### Selected crystals of space group C2/m: calculated densities

Values of densities are given for 15 crystals of space group C2/m. They were obtained from PBE calculations run in VASP 6.6.1. Mean atomic masses are derived from the formulas, not from the calculations. Volumes calculated with PBE are usually slightly larger than measured ones. The densities are correspondingly slightly too low.

```
crystal	mean atomic mass (u)	density (g/cm³)
Li2Si3	20	2.3
Mg3ZnS4	33	3.1
ZrBr3	83	3.9
Mg2CdO3	35	5.3
Sc2GeTe4	96	5.3
SnH2	40	5.4
WS3	70	6.7
Tm2MgC2	77	7.3
Ge4Bi2O	103	7.8
TaNb2O5	56	7.9
Mo	96	9.7
Ag	108	10.0
ZrHf2C3	81	10.6
Ru4B	83	11.3
Os	190	22.0
```

Crystals with a higher mean atomic mass tend to have a higher density. A deviation: Sc2GeTe4 has mean atomic mass 96 u and density 5.3 g/cm³, while TaNb2O5 has mean atomic mass 56 u and density 7.9 g/cm³. Although the mean atomic mass of Sc2GeTe4 is higher, its density is lower. Volume per atom: 30.29 Å³ for Sc2GeTe4, 11.77 Å³ for TaNb2O5. The larger space taken by each atom accounts for the lower density of Sc2GeTe4, despite its heavier atoms. The density ranges from 2.3 g/cm³ for Li2Si3 to 22.0 g/cm³ for Os.